For 8 crystals of space group Pmm2 the table gives density and minimum direct gap, each value calculated at the PBE level with VASP.

| crystal | density (g/cm³) | minimum direct gap (eV) |
|---|---|---|
| Al3AsP2 | 2.78 | 1.45 |
| Na2Ag2BrCl3 | 3.96 | 2.28 |
| Li2TiWO6 | 4.70 | 1.99 |
| Y2ScAsN4 | 4.70 | 0.47 |
| MgZn2CdTe4 | 4.99 | 1.09 |
| Zn3CdSe4 | 5.18 | 0.87 |
| Mg2Hg2Te3Se | 5.60 | 0.43 |
| CdHgS2 | 5.90 | 0.19 |

If you run down the column, CdHgS2 has the highest density at 5.90 g/cm³, and Al3AsP2 has the lowest at 2.78 g/cm³. If you sort by minimum direct gap, the densities tend to drop as you go, so a larger minimum direct gap mostly goes with a lower density. Compare MgZn2CdTe4 with Y2ScAsN4. The minimum direct gap is larger for MgZn2CdTe4 (1.09 eV against 0.47 eV), but the density of MgZn2CdTe4 is higher (4.99 g/cm³ against 4.70 g/cm³). If you split the table, the 3 crystals that contain cadmium come to a mean density of 5.36 g/cm³, and the rest to 4.35 g/cm³.